### Computed values for crystals of three elements: net spin moment per atom, formation energy and volume per atom

The following table gives calculated values for 11 crystals of three elements: the net spin moment per atom, formation energy and volume per atom, obtained with PBE+U in VASP 6.6.1. The mean atomic mass is not a result of the calculations. It follows directly from the chemical formula.

```
crystal              net moment per atom (μB)  mean atomic mass (u)  formation energy (eV/atom)  volume per atom (Å³)
Gd9Nb4As (P6_3/mmc)                       5.2                 133.0                      −0.065                  27.8
Eu3Ni3Sb4 (I-43d)                         0.0                 111.9                      −0.534                  23.5
Eu2Al8Fe (P4/mmm)                         0.0                  52.3                      −0.171                  19.2
Gd2Zn3Ir (P6_3/mmc)                       2.5                 117.1                      −0.479                  19.0
Ba3Fe2O5 (Immm)                           0.0                  60.4                      −2.373                  17.2
Ni6GeO8 (P6_3mc)                          0.0                  36.9                      −0.935                  16.0
Co3TeF12 (I4/mmm)                         0.3                  33.3                      −2.244                  16.0
CrSnO4 (P2_1/c)                           0.0                  39.1                      −1.697                  15.7
CdNi2F8 (I422)                            0.2                  34.7                      −1.956                  13.2
Mn4PbO8 (C2/m)                            1.2                  42.7                      −1.724                  13.1
Cr4B6O15 (P1)                             0.0                  20.5                      −2.644                  11.2
```

The volume per atom mostly follows the formation energy: crystals with a higher formation energy generally show a larger volume per atom. An exception can be seen in CrSnO4 and Ba3Fe2O5. With a formation energy of −1.697 eV/atom against −2.373 eV/atom, CrSnO4 has the higher formation energy, and still its volume per atom is smaller: 15.7 Å³ against 17.2 Å³ for Ba3Fe2O5. Another case is Mn4PbO8 against Co3TeF12. With −1.724 eV/atom, Mn4PbO8 has a higher formation energy than Co3TeF12, which has −2.244 eV/atom. Even so, the volume per atom of Mn4PbO8, 13.1 Å³, is smaller than that of Co3TeF12, 16.0 Å³. Of the crystals in the table, Gd9Nb4As has the highest formation energy (−0.065 eV/atom) and Cr4B6O15 has the lowest formation energy (−2.644 eV/atom).